# Table of lattice parameter c, maximum zone-centre phonon frequency without LO shift and Young's modulus for crystals of space group P-62m that contain silicon

The table below lists lattice parameter c, maximum zone-centre phonon frequency without LO shift and Young's modulus for 10 crystals of space group P-62m that contain silicon, calculated with PBEsol in VASP 6.6.1.

<table>
<tr><th>crystal</th><th>c (Å)</th><th>max. phonon at Γ, no LO shift (cm⁻¹)</th><th>Young's modulus (GPa)</th></tr>
<tr><td>ZrPdSi</td><td>3.85</td><td>363.84</td><td>213.4</td></tr>
<tr><td>Ru2Si</td><td>3.78</td><td>471.78</td><td>290.7</td></tr>
<tr><td>HfTiSi</td><td>3.61</td><td>445.36</td><td>235.3</td></tr>
<tr><td>NbWSi</td><td>3.31</td><td>486.65</td><td>319.0</td></tr>
<tr><td>Pt2Si</td><td>3.54</td><td>389.35</td><td>126.5</td></tr>
<tr><td>Cu2Si</td><td>2.63</td><td>337.13</td><td>101.5</td></tr>
<tr><td>PdPtSi</td><td>3.58</td><td>387.19</td><td>164.7</td></tr>
<tr><td>TiTaSi</td><td>3.52</td><td>498.28</td><td>252.8</td></tr>
<tr><td>ScPdSi</td><td>3.91</td><td>357.59</td><td>186.5</td></tr>
<tr><td>NbPdSi</td><td>3.78</td><td>378.67</td><td>269.6</td></tr>
</table>

Crystals with a higher Young's modulus mostly have a higher maximum zone-centre phonon frequency without LO shift as well. Compare ZrPdSi and Pt2Si: ZrPdSi has the higher Young's modulus (213.4 GPa, 126.5 GPa), yet its maximum zone-centre phonon frequency without LO shift of 363.84 cm⁻¹ is lower than that of Pt2Si, 389.35 cm⁻¹.

The same deviation appears for Ru2Si and TiTaSi. With 290.7 GPa against 252.8 GPa, the Young's modulus of Ru2Si is higher. Its maximum zone-centre phonon frequency without LO shift, 471.78 cm⁻¹, is nevertheless lower than that of TiTaSi, 498.28 cm⁻¹. Mean maximum zone-centre phonon frequency without LO shift is 371.82 cm⁻¹ for the 4 crystals that contain palladium and 438.09 cm⁻¹ for the rest.